I've put the maximum zone-centre phonon frequency without LO shift and shear modulus of 18 crystals that contain germanium into the table below. The figures come from PET-OMat-S calculations run in UPET. The mean atomic mass isn't a calculated result, of course: it follows directly from the formula.

| crystal | structure | max. phonon at Γ, no LO shift (cm⁻¹) | shear modulus (GPa) | mean atomic mass (u) |
|---|---|---|---|---|
| Li2GeN2 | I4/mmm | 919 | 14.6 | 23 |
| Ge5C3 | P3m1 | 902 | 54.0 | 50 |
| Si3Ge2SnN8 | C2/m | 833 | 184.7 | 33 |
| W2SiGeO8 | Cmm2 | 827 | 109.7 | 50 |
| Si8Ge3C5 | Cm | 781 | 85.2 | 31 |
| Cr3GeO8 | Pmmm | 744 | 81.7 | 30 |
| Si4GeSnC4 | Imm2 | 741 | 91.2 | 35 |
| HfCd2GeO6 | R3 | 739 | 79.9 | 57 |
| Ti2W2Si3Ge | Pmm2 | 410 | 73.0 | 78 |
| ZrPt7Si5Ge3 | Pm | 376 | 40.0 | 113 |
| PdIrSiGe | Pm | 376 | 69.3 | 100 |
| CdCuGe2P4 | I-4 | 354 | 30.5 | 56 |
| TiVNiGe | Pmn2_1 | 310 | 46.6 | 58 |
| Sr2Mn2SiGe | Pmm2 | 306 | 18.1 | 64 |
| Zr10Ge7 | P-31m | 268 | 66.0 | 84 |
| LaCeFe2Ge2 | P4mm | 260 | 23.9 | 89 |
| Pt3IrGe4 | Pm | 248 | 54.0 | 133 |
| NiPt2Ge | Pmn2_1 | 223 | 32.6 | 130 |

On the whole, crystals with a higher maximum zone-centre phonon frequency without LO shift have a lower mean atomic mass, though not without exceptions. There are exceptions, such as Ge5C3 compared with Cr3GeO8. The maximum zone-centre phonon frequency without LO shift is higher for Ge5C3, at 902 cm⁻¹ rather than 744 cm⁻¹, and yet the mean atomic mass is higher, at 50 u rather than 30 u.

The mean maximum zone-centre phonon frequency without LO shift is 808 cm⁻¹ for the 3 crystals that contain carbon and 480 cm⁻¹ for all the others. Li2GeN2 has the highest maximum zone-centre phonon frequency without LO shift in the table, at 919 cm⁻¹, and NiPt2Ge the lowest, at 223 cm⁻¹.